# Table of band gap and formation energy for crystals that contain oxygen

With r2SCAN in VASP 6.6.1, the band gap and formation energy were calculated for 8 crystals that contain oxygen, and the table collects the results.

| crystal | structure | band gap (eV) | formation energy (eV/atom) |
|---|---|---|---|
| SiGeSn2O8 | P2 | 2.914 | -2.087 |
| CdMoSiO6 | P312 | 2.129 | -2.174 |
| WMoO6 | P4cc | 1.187 | -2.200 |
| KYSn2O6 | P4/mmm | 2.335 | -2.311 |
| BaHfGa2O6 | P4/mmm | 2.267 | -2.467 |
| TiWO4 | Pmmm | 0.000 | -2.625 |
| Sr3V2O8 | R-3m | 4.050 | -3.156 |
| KScHf2O6 | P4/mmm | 2.141 | -3.299 |

The band gap of Sr3V2O8, 4.050 eV, is the largest in the table, and that of TiWO4, 0.000 eV, is the smallest. Across these crystals, the band gap gives no clear indication of the formation energy. The band gap hardly separates CdMoSiO6 from KScHf2O6, at 2.129 eV and 2.141 eV, while the formation energy does, at -2.174 eV/atom and -3.299 eV/atom.